## Calculated effective electron mass, effective hole mass and band gap of crystals that contain nitrogen

These are my GLLB-SC results from GPAW 26.7.0 for 8 crystals that contain nitrogen, listing the effective electron mass, effective hole mass and band gap of each. The structures were relaxed beforehand with PBEsol, not with the method used for these values.

```
crystal     structure  electron mass (mₑ)  hole mass (mₑ)  band gap (eV)
Ga3P2N             Cc                0.15             0.4          1.973
Ga3AlN4            Pm                0.23             0.5          3.920
Si3GeSn2N8        R3m                0.24             1.6          2.768
AlGa2N3        Cmc2_1                0.25             0.6          4.229
ZnGeN2           R-3m                0.34             0.8          1.800
Si5GeN8            Pm                0.43             1.2          6.316
HfSi5N8         F-43m                0.53             1.5          5.708
LiCNO             R3m                0.69             1.9          8.030
```

As a rough trend, the entries with a larger effective hole mass also have a larger effective electron mass. I'd point to Si3GeSn2N8 and ZnGeN2 as one exception. The effective hole mass is 1.6 mₑ for Si3GeSn2N8 and 0.8 mₑ for ZnGeN2, while the effective electron mass is 0.24 mₑ for Si3GeSn2N8 and 0.34 mₑ for ZnGeN2, so the effective electron mass of Si3GeSn2N8 is smaller despite its larger effective hole mass.

Taking only the 3 crystals that contain gallium, the average effective hole mass is 0.5 mₑ. The remaining crystals average 1.4 mₑ. LiCNO has the largest effective hole mass in the table at 1.9 mₑ, and Ga3P2N has the smallest effective hole mass at 0.4 mₑ.